For 12 crystals that contain scandium, the band gap, formation energy and mean nearest-neighbour distance given below were calculated with PBEsol in the unnamed plane-wave code. The mean atomic mass is independent of the calculations, being determined by the formula.

```json
[
  {"crystal": "ScAlO3 (Cm)", "band gap (eV)": 3.19, "mean atomic mass (u)": 24, "formation energy (eV/atom)": -3.22, "mean nearest-neighbour distance (Å)": 1.8906},
  {"crystal": "La2ScInO6 (P2_1/c)", "band gap (eV)": 4.20, "mean atomic mass (u)": 53, "formation energy (eV/atom)": -3.09, "mean nearest-neighbour distance (Å)": 2.1536},
  {"crystal": "ScAl2InO6 (P2_1/c)", "band gap (eV)": 2.56, "mean atomic mass (u)": 31, "formation energy (eV/atom)": -2.66, "mean nearest-neighbour distance (Å)": 1.8445},
  {"crystal": "YSc4InN6 (Pm)", "band gap (eV)": 0.46, "mean atomic mass (u)": 39, "formation energy (eV/atom)": -1.61, "mean nearest-neighbour distance (Å)": 2.2330},
  {"crystal": "YScGaInN4 (R-3m)", "band gap (eV)": 0.72, "mean atomic mass (u)": 47, "formation energy (eV/atom)": -0.91, "mean nearest-neighbour distance (Å)": 2.2507},
  {"crystal": "ScBN2 (P3m1)", "band gap (eV)": 1.53, "mean atomic mass (u)": 21, "formation energy (eV/atom)": -0.86, "mean nearest-neighbour distance (Å)": 1.7383},
  {"crystal": "ScTiSi (P4/nmm)", "band gap (eV)": 0.00, "mean atomic mass (u)": 40, "formation energy (eV/atom)": -0.74, "mean nearest-neighbour distance (Å)": 2.7049},
  {"crystal": "Sc4TeSeC2 (R3m)", "band gap (eV)": 0.37, "mean atomic mass (u)": 51, "formation energy (eV/atom)": -0.55, "mean nearest-neighbour distance (Å)": 2.2635},
  {"crystal": "YScGa6N8 (C2/m)", "band gap (eV)": 0.00, "mean atomic mass (u)": 42, "formation energy (eV/atom)": -0.52, "mean nearest-neighbour distance (Å)": 2.0511},
  {"crystal": "ScIn3N4 (Pm)", "band gap (eV)": 0.72, "mean atomic mass (u)": 56, "formation energy (eV/atom)": -0.42, "mean nearest-neighbour distance (Å)": 2.1221},
  {"crystal": "ScZrAg5Hg (Amm2)", "band gap (eV)": 0.00, "mean atomic mass (u)": 110, "formation energy (eV/atom)": -0.14, "mean nearest-neighbour distance (Å)": 2.9082},
  {"crystal": "Sc2Hf2CuAg3 (I4mm)", "band gap (eV)": 0.00, "mean atomic mass (u)": 104, "formation energy (eV/atom)": -0.11, "mean nearest-neighbour distance (Å)": 2.8450}
]
```

Crystals with a higher formation energy tend to have a smaller band gap. The trend does not hold for ScIn3N4 relative to ScTiSi. The formation energy is higher for ScIn3N4 (−0.42 eV/atom) than for ScTiSi (−0.74 eV/atom), while the band gap is larger for ScIn3N4 (0.72 eV) than for ScTiSi (0.00 eV). Sc2Hf2CuAg3 has the highest formation energy in the table, at −0.11 eV/atom, and ScAlO3 the lowest, at −3.22 eV/atom. Band gaps from PBEsol usually lie below experiment.